Table of density of states near the Fermi level, mean nearest-neighbour distance and density for crystals that contain tungsten

The 14 crystals that contain tungsten in this table are compared by density of states near the Fermi level, mean nearest-neighbour distance and density. The calculations used PBE and were run in VASP 6.6.1. Unlike the calculated properties, the mean atomic mass requires nothing beyond the formula.

| crystal | structure | DOS within 0.2 eV of the Fermi level (states/eV per atom) | mean nearest-neighbour distance (Å) | mean atomic mass (u) | density (g/cm³) |
|---|---|---|---|---|---|
| PtW | P4/mmm | 0.79 | 2.745 | 189.5 | 20.18 |
| Au7W | Im-3m | 1.34 | 2.842 | 195.3 | 18.36 |
| W3Mo | P4/mmm | 0.52 | 2.744 | 161.9 | 16.89 |
| AgW | Cmmm | 0.69 | 2.705 | 145.9 | 14.38 |
| TiPtRuW | P4mm | 0.82 | 2.601 | 132.0 | 14.03 |
| WMoC | R3m | 0.50 | 2.123 | 97.3 | 12.96 |
| NbWC | R3m | 0.61 | 2.147 | 96.3 | 11.93 |
| TiCoRuW | P4mm | 0.75 | 2.584 | 97.9 | 11.62 |
| HfW2Si6 | C2/m | 0.22 | 2.640 | 79.4 | 9.06 |
| TiWSi | P3m1 | 0.57 | 2.580 | 86.6 | 8.92 |
| V2WGe6 | C222 | 0.51 | 2.605 | 80.2 | 8.84 |
| W2MoSi6 | C2/m | 0.09 | 2.606 | 70.2 | 8.54 |
| Ti4WC5 | R-3m | 0.24 | 2.163 | 43.5 | 7.07 |
| TiAl6W | C2/m | 0.25 | 2.697 | 49.2 | 5.30 |

Sorted by mean atomic mass, the crystals fall roughly into the same order by density of states near the Fermi level. A higher mean atomic mass usually comes with a higher density of states near the Fermi level. W3Mo and TiCoRuW run against this tendency. Although the mean atomic mass of W3Mo is higher, 161.9 u as against 97.9 u, its density of states near the Fermi level (0.52 states/eV per atom) is lower than that of TiCoRuW (0.75 states/eV per atom). The density of states near the Fermi level is highest for Au7W (1.34 states/eV per atom) and lowest for W2MoSi6 (0.09 states/eV per atom).